# Films with (001) faces: calculated mean nearest-neighbour distance, ionisation energy, minimum direct gap and surface energy

The table lists the mean nearest-neighbour distance, ionisation energy, minimum direct gap and surface energy of 10 films with (001) faces, as calculated with PBEsol in GPAW.

| crystal | crystal structure | film | mean nearest-neighbour distance (Å) | ionisation energy (eV) | minimum direct gap (eV) | surface energy (J/m²) |
|---|---|---|---|---|---|---|
| BaO2(001) | I4/mmm | 6.8 Å | 1.860 | 4.376 | 2.289 | 0.290 |
| CaTe(001) | rock salt | 9.4 Å | 3.105 | 4.653 | 1.672 | 0.357 |
| ZrO2(001) | rutile | 4.8 Å | 1.995 | 4.674 | 2.529 | 2.192 |
| Na4ZnCdS4(001) | I222 | 16.3 Å | 2.542 | 4.854 | 2.131 | 0.318 |
| InI(001) | Cmcm | 14.1 Å | 3.180 | 5.122 | 1.473 | 0.189 |
| RbF(001) | rock salt | 11.2 Å | 2.766 | 5.744 | 5.041 | 0.159 |
| KCl(001) | rock salt | 15.6 Å | 3.101 | 6.252 | 5.047 | 0.129 |
| Al2O3(001) | C2/m | 5.5 Å | 1.759 | 6.646 | 3.008 | 1.157 |
| PbF2(001) | Pnma | 3.8 Å | 2.282 | 6.659 | 4.559 | 0.193 |
| SrF2(001) | Pnma | 7.4 Å | 2.386 | 7.543 | 6.409 | 0.516 |

Of all entries, SrF2(001) has the largest minimum direct gap, at 6.409 eV, while InI(001) has the smallest, at 1.473 eV. A tendency is seen for the ionisation energy to rise with the minimum direct gap: a larger minimum direct gap mostly goes with a higher ionisation energy. This tendency is not followed by BaO2(001) and InI(001). Although BaO2(001) has the larger minimum direct gap (2.289 eV, compared with 1.473 eV for InI(001)), its ionisation energy of 4.376 eV is lower than the 5.122 eV of InI(001). For the 3 entries that contain fluorine, the mean minimum direct gap comes to 5.336 eV. The other entries give a mean of 2.593 eV.